We calculated the defect formation energy, gap between filled and empty levels, outward shift of the neighbours and maximum shift of a host atom for 9 point defects in crystals that contain gallium with PBEsol in the unnamed code, and the results are listed below.

| crystal | crystal structure | defect | defect formation energy (eV) | gap between filled and empty levels (eV) | mean outward shift of neighbours (Å) | max. shift of a host atom (Å) |
|---|---|---|---|---|---|---|
| Ga5InP6 | Cm | Ga vacancy (site 3 of 3), cell of 35 atoms | 4.33 | 0.00 | -0.17 | 0.312 |
| Ga2In3As5 | Imm2 | In vacancy (site 1 of 2), cell of 29 atoms | 2.97 | 0.00 | -0.43 | 0.532 |
| GaP | R-3m | Ga vacancy, cell of 27 atoms | 2.93 | 0.00 | -0.03 | 0.512 |
| GaInN2 | P3m1 | N vacancy (site 2 of 6), cell of 35 atoms | 1.60 | 0.00 | -0.06 | 0.196 |
| GaAlP2 | I-42d | Ga-on-Al antisite, cell of 32 atoms | 0.33 | 1.48 | 0.00 | 0.005 |
| Al4Ga2Sb5As | P3m1 | Ga-on-Al antisite (site 3 of 4), cell of 36 atoms | 0.21 | 0.04 | 0.00 | 0.013 |
| AlGa3Sb4 | Cm | Al-on-Ga antisite (site 4 of 4), cell of 32 atoms | -0.01 | 0.25 | 0.01 | 0.015 |
| Ga3InN4 | P6_3mc | Ga-on-In antisite, cell of 48 atoms | -1.19 | 1.16 | -0.15 | 0.152 |
| Al2GaInN4 | Cm | Ga-on-In antisite (site 1 of 2), cell of 32 atoms | -1.42 | 1.86 | -0.15 | 0.160 |

On average, the gap between filled and empty levels is 1.01 eV for the 3 crystals that contain nitrogen and 0.29 eV for the remaining ones. Crystals with a higher defect formation energy mostly have a smaller gap between filled and empty levels. The trend is not followed by the Ga-on-Al antisite in GaAlP2 and the Al-on-Ga antisite in AlGa3Sb4. The defect formation energy of the Ga-on-Al antisite in GaAlP2 is higher (0.33 eV, against -0.01 eV for the Al-on-Ga antisite in AlGa3Sb4), while the gap between filled and empty levels of the Ga-on-Al antisite in GaAlP2, at 1.48 eV, is larger than the 0.25 eV of the Al-on-Ga antisite in AlGa3Sb4.

A quick note on the defects: they are neutral, and the energies refer to atoms exchanged with the pure elements.